### Crystals that contain silicon compared by c-axis product of resistivity and mean free path, electron–phonon coupling constant and elastic constant C13

The table below lists the c-axis product of resistivity and mean free path, electron–phonon coupling constant and elastic constant C13 of 9 crystals that contain silicon. All values were calculated with PBEsol in the unnamed plane-wave code.

\begin{tabular}{lrrr}
\hline
crystal & c-axis product of resistivity and mean free path (×10⁻¹⁶ Ω m²) & electron–phonon coupling λ & C13 (GPa) \\
\hline
WMoSiC (P3m1) & 11.20 & 0.3 & 196 \\
HfNiRuSi2 (I-4m2) & 8.70 & 0.4 & 142 \\
ZrPtRuSi2 (I-4m2) & 9.21 & 0.4 & 134 \\
CoMoSi4 (P4/mmm) & 30.68 & 0.4 & 103 \\
WSiGe (I4mm) & 34.81 & 0.1 & 101 \\
VWSi4 (P4/mmm) & 30.94 & 0.2 & 97 \\
VSi2 (I4/mmm) & 13.32 & 0.2 & 93 \\
MoSiGe (I4mm) & 45.43 & 0.1 & 93 \\
SrCdSi (P-6m2) & 31.35 & 0.5 & 23 \\
\hline
\end{tabular}

The elastic constant C13 and the c-axis product of resistivity and mean free path tend to move in opposite directions here: a higher elastic constant C13 usually comes with a smaller c-axis product of resistivity and mean free path. Compare WSiGe with VSi2. Although WSiGe has the higher elastic constant C13 (101 GPa versus 93 GPa), its c-axis product of resistivity and mean free path of 34.81 ×10⁻¹⁶ Ω m² is larger than the 13.32 ×10⁻¹⁶ Ω m² of VSi2. Looking at the elastic constant C13 column, the largest value is 196 GPa for WMoSiC and the smallest is 23 GPa for SrCdSi.

Keep in mind that these calculations say nothing about whether each crystal can be made. Some of them are known only from calculations.